**Calculated density and effective hole mass of crystals of space group I4mm**

Each row of the table corresponds to one of 8 crystals of space group I4mm and gives its density and effective hole mass. The values were calculated with LDA using CP2K 2026.2.

| crystal | density (g/cm³) | hole mass (mₑ) |
|---|---|---|
| TiSnPb2O6 | 8.953 | 0.575 |
| YScInN3 | 6.448 | 0.379 |
| MgSn2PbO4 | 6.439 | 1.348 |
| ZrTiSn2O6 | 6.055 | 0.448 |
| ZnSnO2 | 5.814 | 0.540 |
| ScAlGaN3 | 5.333 | 0.311 |
| ZrTiGe2O6 | 4.992 | 0.599 |
| CaLaScO4 | 4.905 | 1.266 |

The effective hole mass ranges from 0.311 mₑ for ScAlGaN3 up to 1.348 mₑ for MgSn2PbO4. The effective hole masses do not follow the densities in any clear way across this set. The density hardly separates YScInN3 (6.448 g/cm³) from MgSn2PbO4 (6.439 g/cm³), while the effective hole mass does: 0.379 mₑ against 1.348 mₑ.